## Formation energy, mean nearest-neighbour distance and density of crystals that contain cobalt

The table below lists formation energy, mean nearest-neighbour distance and density for 16 crystals that contain cobalt, calculated with PET-OMat-S in UPET. The mean atomic mass column comes from the formulas, not from the calculations.

| crystal | structure | formation energy (eV/atom) | mean atomic mass (u) | mean nearest-neighbour distance (Å) | density (g/cm³) |
|---|---|---|---|---|---|
| CaCo2S4 | spinel | −0.691 | 40.9 | 2.36 | 3.67 |
| ZnCoGe2S4 | P4/mmm | 0.060 | 49.7 | 2.31 | 3.59 |
| Zn2Fe3Co3C2 | P4mm | −0.034 | 49.9 | 2.02 | 7.86 |
| Cr2Co2SiGe | P-3m1 | −0.222 | 53.8 | 2.38 | 7.54 |
| ZnCrFeCo | F-43m | 0.211 | 58.0 | 2.52 | 7.84 |
| Fe14CoPd | Pm-3m | 0.009 | 59.2 | 2.46 | 8.28 |
| Fe5Co2Ni2Pd | P4/mmm | 0.013 | 62.1 | 2.48 | 8.60 |
| Ti3Co7Mo3 | R3m | −0.178 | 64.9 | 2.48 | 8.47 |
| TiCo2Mo | Heusler | −0.083 | 65.4 | 2.60 | 8.06 |
| FeCo2Pd | C2/m | 0.127 | 70.0 | 2.53 | 9.24 |
| CoCu2Ag | P4/mmm | 0.183 | 73.5 | 2.55 | 9.29 |
| Co2Pd | I4/mcm | 0.422 | 74.8 | 2.30 | 9.04 |
| Al6Co2CuIr3 | P-3m1 | −0.715 | 76.7 | 2.55 | 9.75 |
| Co5CuPt2 | P3m1 | 0.029 | 93.5 | 2.52 | 12.44 |
| CoSb2 | P2_1/c | −0.162 | 100.8 | 2.54 | 8.20 |
| CrCoTe4 | P2_1/c | −0.153 | 103.6 | 2.63 | 7.73 |

- There is a tendency for mean atomic mass and mean nearest-neighbour distance to go up together, with some exceptions.
- For Co2Pd and ZnCrFeCo the order is different: Co2Pd has the higher mean atomic mass (74.8 u versus 58.0 u), while its mean nearest-neighbour distance (2.30 Å) is smaller than that of ZnCrFeCo (2.52 Å).
- Of all entries, CrCoTe4 shows the largest mean nearest-neighbour distance (2.63 Å) and Zn2Fe3Co3C2 the smallest (2.02 Å).